# Crystals that contain niobium: mean nearest-neighbour distance, formation energy, density of states near the Fermi level and density

The mean nearest-neighbour distance, formation energy, density of states near the Fermi level and density given here for 9 crystals that contain niobium come from PBE calculations in SIESTA 5.4.2.

```
crystal    structure  mean nearest-neighbour distance (Å)  formation energy (eV/atom)  DOS within 0.2 eV of the Fermi level (states/eV per atom)  density (g/cm³)
Nb3Si     Cu3Au type                                2.882                       −0.24                                                      0.988              7.5
NbAl2Ni        I-4m2                                2.694                       −0.28                                                      0.872              5.7
NbRh3     Cu3Au type                                2.756                       −0.54                                                      0.606             11.3
NbSi2         P6_222                                2.593                       −0.56                                                      0.395              5.6
NbW2CN2        P-6m2                                2.206                       −0.71                                                      0.304             13.1
NbS2        I4_1/amd                                2.441                       −0.97                                                      0.386              4.5
Y2NbTe2S       P-3m1                                2.803                       −1.02                                                      0.771              6.3
NbSbF            R3m                                2.509                       −1.03                                                      0.449              6.2
TiNbCN        I4_1md                                2.146                       −1.24                                                      0.355              6.5
```

Crystals with a higher density of states near the Fermi level mostly have a larger mean nearest-neighbour distance. The tendency fails for NbAl2Ni compared with NbRh3: density of states near the Fermi level 0.872 states/eV per atom against 0.606 states/eV per atom, yet mean nearest-neighbour distance 2.694 Å against 2.756 Å, so its mean nearest-neighbour distance is smaller despite its higher density of states near the Fermi level. The density of states near the Fermi level is highest for Nb3Si and lowest for NbW2CN2, at 0.988 states/eV per atom and 0.304 states/eV per atom.